## Table of defect formation energy, density of states near the Fermi level, maximum shift of a host atom and outward shift of the neighbours for point defects in crystals that contain chromium

Each of the 6 point defects in crystals that contain chromium in the table was calculated with PBEsol in Quantum ESPRESSO, and the rows give the resulting defect formation energy, density of states near the Fermi level, maximum shift of a host atom and outward shift of the neighbours.

\begin{tabular}{lrrrrrr}
\hline
crystal & crystal structure & defect & defect formation energy (eV) & DOS within 0.4 eV of the Fermi level (states/eV per atom) & max. shift of a host atom (Å) & mean outward shift of neighbours (Å) \\
\hline
Cr & bcc & Cr vacancy, cell of 31 atoms & 3.0 & 0.8 & 0.0 & -0.03 \\
Cr6InSi & Pm-3 & Si vacancy, cell of 31 atoms & 4.5 & 0.7 & 0.1 & -0.07 \\
Cr3Ge & Pm-3n & Ge vacancy, cell of 31 atoms & 2.7 & 0.7 & 0.1 & -0.09 \\
CrMoN2 & P3m1 & N vacancy (site 1 of 4), cell of 31 atoms & 1.5 & 0.5 & 0.2 & 0.02 \\
Ti2CrN3 & P-3m1 & N vacancy (next to 6 Ti), cell of 23 atoms & 2.9 & 0.5 & 0.1 & 0.06 \\
CrO2 & P4\_2/mnm & O vacancy, cell of 23 atoms & 3.4 & 0.4 & 0.3 & 0.18 \\
\hline
\end{tabular}

In these data the defect formation energy does not follow the maximum shift of a host atom in any evident way. The highest defect formation energy in this set belongs to the Si vacancy in Cr6InSi (4.5 eV) and the lowest to the N vacancy in CrMoN2 (1.5 eV).

All defects considered here are neutral. Their energies refer to atoms exchanged with the pure elements.